### Elastic constant C12, Poisson's ratio and longitudinal speed of sound for a set of crystals that contain sulfur

All the values in the table below come from calculations, not measurements: PBE in SIESTA 5.4.2 was used to work out the elastic constant C12, Poisson's ratio and longitudinal speed of sound of 9 crystals that contain sulfur.

| crystal | structure | C12 (GPa) | Poisson's ratio | longitudinal speed of sound (km/s) |
|---|---|---|---|---|
| CsLiS | P6_3/mmc | 13 | 0.2165 | 3.72 |
| CdHgS2 | P-4m2 | 40 | 0.3799 | 3.74 |
| Zn3HgSeS3 | P3m1 | 45 | 0.3417 | 4.06 |
| Zn4TeSeS2 | P3m1 | 48 | 0.3263 | 4.39 |
| HfSO | P2_13 | 105 | 0.3212 | 5.22 |
| NiS | NiAs type | 128 | 0.4207 | 5.48 |
| WS3 | ReO3 type | 33 | 0.3128 | 5.78 |
| MgS | zinc blende | 48 | 0.3399 | 6.37 |
| Li6CS | P-6m2 | 39 | 0.2439 | 7.03 |

The elastic constant C12 ranges from 13 GPa for CsLiS up to 128 GPa for NiS. In most cases, a crystal whose elastic constant C12 is higher also has a higher Poisson's ratio. Compared with CdHgS2, HfSO has the higher elastic constant C12 (105 GPa against 40 GPa), yet its Poisson's ratio of 0.3212 is lower than the 0.3799 of CdHgS2.